## Crystals that contain hafnium: volume per atom and density

The table collects PBEsol results from VASP 6.6.1 for the volume per atom and density of 16 crystals that contain hafnium. We take the mean atomic mass from the formula, so it does not depend on the calculations.

| crystal | volume per atom (Å³) | density (g/cm³) | mean atomic mass (u) |
|---|---|---|---|
| HfC2 (I4/mmm) | 11.1 | 10.1 | 67.50 |
| Hf3TiO8 (Pmm2) | 10.6 | 9.3 | 59.28 |
| HfSiSe (P4/nmm) | 17.6 | 9.0 | 95.18 |
| Hf3Al3W2Mo2N10 (P1) | 9.9 | 11.0 | 65.80 |
| HfO2 (P-43m) | 10.7 | 10.9 | 70.16 |
| HfO2 (P2_1/c) | 11.3 | 10.3 | 70.16 |
| HfZnS3 (cubic perovskite) | 23.2 | 4.9 | 68.01 |
| SrHfBr6 (P4/mmm) | 25.5 | 6.1 | 93.19 |
| HfS2 (CdI2 type) | 22.0 | 6.1 | 80.87 |
| Hf2Si3 (P1) | 18.4 | 8.0 | 88.25 |
| HfN (CsCl type) | 10.8 | 14.9 | 96.25 |
| HfSi (NiAs type) | 19.5 | 8.8 | 103.29 |
| ScHf (WC type) | 22.2 | 8.3 | 111.72 |
| HfW2 (cubic Laves) | 17.9 | 16.9 | 182.06 |
| HfGe (CsCl type) | 18.0 | 11.6 | 125.56 |
| Hf2PbN4 (P4/mmm) | 12.6 | 11.7 | 88.60 |

The volume per atom ranges from 9.9 Å³ for Hf3Al3W2Mo2N10 to 25.5 Å³ for SrHfBr6. Crystals with a higher density tend to have a smaller volume per atom, although the trend is not strict. HfW2 departs from this trend: its density is higher than that of Hf3TiO8 (16.9 g/cm³ against 9.3 g/cm³), yet its volume per atom is larger (17.9 Å³ against 10.6 Å³). Although HfW2 has the larger volume per atom, it is the denser of the two because its atoms are heavier on average, with a mean atomic mass of 182.06 u against 59.28 u for Hf3TiO8. Since density is the mean atomic mass divided by the volume per atom, this difference in mass accounts for the result. The comparison of HfGe with HfC2 yields another exception. Here HfGe shows the higher density, 11.6 g/cm³ against 10.1 g/cm³, and nonetheless its volume per atom is larger, 18.0 Å³ against 11.1 Å³. Compared with HfC2, HfGe has both a larger volume per atom and heavier atoms on average (125.56 u against 67.50 u). Because density is the mean atomic mass divided by the volume per atom, the heavier atoms make HfGe the denser of the two. For the 3 crystals that contain oxygen, we find a mean volume per atom of 10.9 Å³. The remaining crystals average 17.6 Å³.